**Crystals that contain aluminium compared by effective electron mass, volume per atom and formation energy**

Here are 15 crystals that contain aluminium with their effective electron mass, volume per atom and formation energy, all calculated with r2SCAN+D3(BJ)-ATM in the unnamed code.

| crystal | structure | electron mass (mₑ) | volume per atom (Å³) | formation energy (eV/atom) |
|---|---|---|---|---|
| Al5SbAs4 | Imm2 | 0.3 | 23.82 | -0.517 |
| Al5GaIn2As8 | I-4m2 | 0.1 | 23.87 | -0.517 |
| Al2GaIn2N5 | R3m | 0.2 | 12.53 | -0.732 |
| AlGaI6O18 | P3 | 0.8 | 14.24 | -0.859 |
| Sc3Al3In5BN12 | P31m | 0.2 | 12.86 | -0.893 |
| AlI3O9 | P6_3 | 0.8 | 13.99 | -0.980 |
| SrAlGaSe4 | P4/nbm | 0.3 | 26.56 | -1.352 |
| YAlGaN3 | Cc | 0.6 | 12.71 | -1.356 |
| AlCdNO | Pmc2_1 | 0.2 | 12.65 | -1.501 |
| ZnAlNO | Pca2_1 | 0.3 | 10.94 | -1.706 |
| AlInCdO4 | R3m | 0.3 | 12.15 | -2.147 |
| LaLuAl2O6 | P4/mmm | 0.5 | 10.25 | -3.550 |
| LaY3Al4O12 | Im-3m | 0.5 | 10.14 | -3.590 |
| La3YAl4O12 | Im-3m | 0.5 | 10.57 | -3.636 |
| Y3AlO6 | R3 | 0.6 | 12.52 | -3.661 |

I see a tendency for the volume per atom to be larger in crystals whose formation energy is higher. Al2GaIn2N5 and SrAlGaSe4 go against this: Al2GaIn2N5 has the higher formation energy (-0.732 eV/atom against -1.352 eV/atom), yet its volume per atom is smaller, 12.53 Å³ against 26.56 Å³. Averaged over the crystals that contain lanthanum, 3 in all, the formation energy is -3.592 eV/atom. For the rest it is -1.352 eV/atom.